For 16 crystals of three elements, the densities of states near the Fermi level below were calculated with AM05 in Elk. All crystal structures had first been relaxed with PBE. The mean atomic mass needs no calculation of the crystal. The formula gives it.

| crystal | DOS within 0.2 eV of the Fermi level (states/eV per atom) | mean atomic mass (u) |
|---|---|---|
| CaYAl8 (Cmmm) | 0.537 | 34 |
| VCo2Sn (Heusler) | 1.152 | 72 |
| AlInCu2 (P2/m) | 0.343 | 67 |
| Ni2SeS (P-6m2) | 0.663 | 57 |
| AlFe2Mo (Heusler) | 0.947 | 59 |
| V2GaN (P6_3/mmc) | 0.775 | 46 |
| AgInTe2 (R3m) | 0.196 | 119 |
| AlInPd (half-Heusler) | 0.386 | 83 |
| NbPbO3 (cubic perovskite) | 0.391 | 70 |
| TaNbSe8 (P422) | 0.259 | 91 |
| MgNi3C (Pm-3m) | 0.883 | 42 |
| ZrSnTe (P4/nmm) | 0.259 | 113 |
| CaLaAl8 (Cmmm) | 0.487 | 39 |
| AlInHg (half-Heusler) | 0.373 | 114 |
| ZrHfN2 (P-6m2) | 0.270 | 74 |
| AlCu2Pt (P2/m) | 0.354 | 87 |

Crystals with a higher density of states near the Fermi level mostly have a lower mean atomic mass. VCo2Sn and CaLaAl8 go against it. Although the density of states near the Fermi level of VCo2Sn (1.152 states/eV per atom) is higher than that of CaLaAl8 (0.487 states/eV per atom), its mean atomic mass (72 u) is higher than the 39 u of CaLaAl8. The highest density of states near the Fermi level belongs to VCo2Sn, at 1.152 states/eV per atom, and the lowest density of states near the Fermi level to AgInTe2, at 0.196 states/eV per atom.